Crystals of space group R-3m: volume per atom, transverse speed of sound and heat capacity at 300 K

For 9 crystals of space group R-3m I have computed the volume per atom, transverse speed of sound and heat capacity at 300 K with PBEsol, using VASP 6.6.1. The results are collected in the table below.

<table>
<tr><th>crystal</th><th>volume per atom (Å³)</th><th>transverse speed of sound (km/s)</th><th>isobaric heat capacity at 300 K (J/(K·mol of atoms))</th></tr>
<tr><td>Ti2NbB6</td><td>8.63</td><td>6.847</td><td>15</td></tr>
<tr><td>TiAl2B6</td><td>8.43</td><td>6.349</td><td>16</td></tr>
<tr><td>Zr2AlB6</td><td>9.65</td><td>6.069</td><td>16</td></tr>
<tr><td>Nb2MoB6</td><td>8.95</td><td>5.251</td><td>17</td></tr>
<tr><td>Y2HfB6</td><td>11.06</td><td>5.224</td><td>17</td></tr>
<tr><td>SnP3</td><td>20.21</td><td>2.554</td><td>23</td></tr>
<tr><td>SiSn</td><td>26.67</td><td>2.117</td><td>23</td></tr>
<tr><td>LuTlTe2</td><td>32.02</td><td>1.662</td><td>25</td></tr>
<tr><td>BaZn</td><td>31.86</td><td>1.782</td><td>26</td></tr>
</table>

- I find that transverse speed of sound and heat capacity at 300 K tend to move in opposite directions: where the transverse speed of sound is higher, the heat capacity at 300 K is usually lower.
- A counterexample: BaZn (transverse speed of sound 1.782 km/s, heat capacity at 300 K 26 J/(K·mol of atoms)) and LuTlTe2 (transverse speed of sound 1.662 km/s, heat capacity at 300 K 25 J/(K·mol of atoms)). The transverse speed of sound of BaZn is higher, yet its heat capacity at 300 K is higher.
- I have separated the 5 crystals that contain boron from the rest. Their mean transverse speed of sound is 5.948 km/s, against 2.029 km/s for the others.